What follows is a table of 18 point defects in crystals that contain tin. For each, the distance to the site's neighbours and substitution energy come from calculations with PBE, carried out in GPAW.

```
crystal    crystal structure                                                             defect  mean distance to neighbours (Å)  substitution energy (eV)
NaSn2As2                R-3m                                         Ge-doped, cell of 35 atoms                             2.72                      0.95
SiGe2Sn                  R3m                                         Ga-doped, cell of 28 atoms                             2.52                     -0.27
SnC                rock salt                                         Ga-doped, cell of 32 atoms                             2.37                      0.09
Si3Ge4Sn                Amm2  Sb-doped, −2% biaxial strain in the (001) plane, cell of 32 atoms                             2.63                      0.44
Si5GeSn2                 R3m                                          P-doped, cell of 32 atoms                             2.52                      0.31
SnBiSbTe4                  –                                  Al-doped, sheet, cell of 28 atoms                             2.96                      0.45
Si2Ge3Sn               I-4m2                                         Sb-doped, cell of 30 atoms                             2.67                      0.50
Si7Sn                  P-43m                                          C-doped, cell of 32 atoms                             2.07                      1.44
SnPb5Se6                P2/m                                         In-doped, cell of 24 atoms                             3.03                      0.52
Si14GeSn               P-42m                                         Ga-doped, cell of 32 atoms                             2.45                      0.51
Ge5Sn                   P3m1                                         Mn-doped, cell of 24 atoms                             2.45                      1.20
Si8GeSn                  R3m                                         Bi-doped, cell of 40 atoms                             2.66                      1.04
SnPb2S3               P2_1/m                                         Ag-doped, cell of 24 atoms                             2.89                      1.34
GeSnO4                Pmn2_1                                         Bi-doped, cell of 24 atoms                             2.19                      2.50
Cu2ZnSnS4                I-4                                         Mg-doped, cell of 32 atoms                             2.46                     -1.37
Si5Ge6Sn                  Pm                                         Al-doped, cell of 24 atoms                             2.48                      0.22
Ge7Sn                   Pmm2                                         Ga-doped, cell of 32 atoms                             2.49                     -0.08
SiGe3Sn2                P3m1                                         In-doped, cell of 24 atoms                             2.62                      0.24
```

The substitution energy does not appear to follow the distance to the site's neighbours in any clear way for this set of crystals.

The defects considered here are neutral, and their energies refer to atoms exchanged with the pure elements.